## Computed Debye temperature, volume per atom and longitudinal speed of sound for crystals of two elements

For 7 crystals of two elements, the table lists the Debye temperature, volume per atom and longitudinal speed of sound as computed with PBEsol. I ran all calculations in the unnamed plane-wave code.

```
crystal           elastic Debye temperature (K)  volume per atom (Å³)  longitudinal speed of sound (km/s)
Ge3Pb (P-4m2)                               222                 27.03                                 3.6
PdPb (NiAs type)                            176                 21.49                                 3.3
TaCo5 (C2/m)                                446                 11.32                                 5.7
Nb2O5 (Pbam)                                292                 17.33                                 3.6
Sc2Ge (P6_3/mmc)                            362                 18.97                                 5.4
AgRu3 (I4/mmm)                              453                 14.04                                 6.1
FeCo8 (I4/mmm)                              522                 10.52                                 6.4
```

I find the highest longitudinal speed of sound for FeCo8 and the lowest for PdPb, at 6.4 km/s and 3.3 km/s respectively. Crystals with a higher Debye temperature tend to have a higher longitudinal speed of sound as well.